### Density of states near the Fermi level and net spin moment per atom for a set of crystals with the cubic Laves structure

Using FLEUR at the PBE level, we obtained the density of states near the Fermi level and net spin moment per atom of 9 crystals with the cubic Laves structure, as listed below. Prior to these calculations, all structures were relaxed with PBEsol.

| crystal | DOS within 0.2 eV of the Fermi level (states/eV per atom) | net moment per atom (μB) |
|---|---|---|
| CeMg2 | 2.6 | 0.365 |
| TaFe2 | 1.3 | 0.759 |
| ZrMn2 | 1.1 | 0.459 |
| Co2Mo | 1.6 | 0.477 |
| YFe2 | 1.0 | 0.981 |
| LuCo2 | 1.1 | 0.591 |
| ScFe2 | 0.7 | 0.860 |
| LuFe2 | 0.9 | 0.952 |
| LuMn2 | 1.3 | 0.147 |

Crystals with a larger net spin moment per atom tend to have a lower density of states near the Fermi level. One departure from this trend involves TaFe2 and ZrMn2: although the net spin moment per atom of TaFe2 is larger (0.759 μB versus 0.459 μB), its density of states near the Fermi level, 1.3 states/eV per atom, is higher than that of ZrMn2, 1.1 states/eV per atom. Of all entries, CeMg2 has the highest density of states near the Fermi level (2.6 states/eV per atom) and ScFe2 the lowest (0.7 states/eV per atom).